Computed gap between filled and empty levels, change in volume per atom and maximum atomic spin moment of some point defects in crystals that contain sulfur

For 8 point defects in crystals that contain sulfur, the following table gives the gap between filled and empty levels, change in volume per atom and maximum atomic spin moment. All values were calculated with r2SCAN, using the unnamed code.

<table>
<tr><th>crystal</th><th>crystal structure</th><th>defect</th><th>gap between filled and empty levels (eV)</th><th>change in volume (%)</th><th>max. spin moment of an atom (μB)</th></tr>
<tr><td>MgCdS2</td><td>P3m1</td><td>As-doped, cell of 36 atoms</td><td>0.00</td><td>0.8</td><td>0.282</td></tr>
<tr><td>Zn2Cd2HgS5</td><td>R3m</td><td>Cu-doped, cell of 40 atoms</td><td>0.00</td><td>-0.5</td><td>0.384</td></tr>
<tr><td>HfSn3S8</td><td>R-3m</td><td>P-doped, cell of 48 atoms</td><td>0.65</td><td>0.6</td><td>0.394</td></tr>
<tr><td>In2S3</td><td>R-3c</td><td>Ag-doped, cell of 40 atoms</td><td>0.29</td><td>-0.3</td><td>0.377</td></tr>
<tr><td>ZnS</td><td>zinc blende</td><td>Co-doped, cell of 54 atoms</td><td>1.90</td><td>-0.2</td><td>2.421</td></tr>
<tr><td>Cu2SiS3</td><td>Cc</td><td>25% V</td><td>0.11</td><td>1.1</td><td>1.312</td></tr>
<tr><td>BeS</td><td>zinc blende</td><td>3.7% As</td><td>0.00</td><td>0.8</td><td>0.186</td></tr>
<tr><td>CdSbS2Br</td><td>C2/m</td><td>16.7% Se</td><td>0.00</td><td>0.0</td><td>0.163</td></tr>
</table>

Crystals with a larger maximum atomic spin moment mostly have a larger gap between filled and empty levels as well. Compare Cu-doped Zn2Cd2HgS5 with Ag-doped In2S3. The maximum atomic spin moment of Cu-doped Zn2Cd2HgS5 is 0.384 μB, that of Ag-doped In2S3 0.377 μB, and yet the gap between filled and empty levels of Cu-doped Zn2Cd2HgS5 (0.00 eV) is smaller than that of Ag-doped In2S3 (0.29 eV). If we separate the 3 crystals that contain cadmium from the rest, we find a mean gap between filled and empty levels of 0.00 eV for them and of 0.59 eV for the others.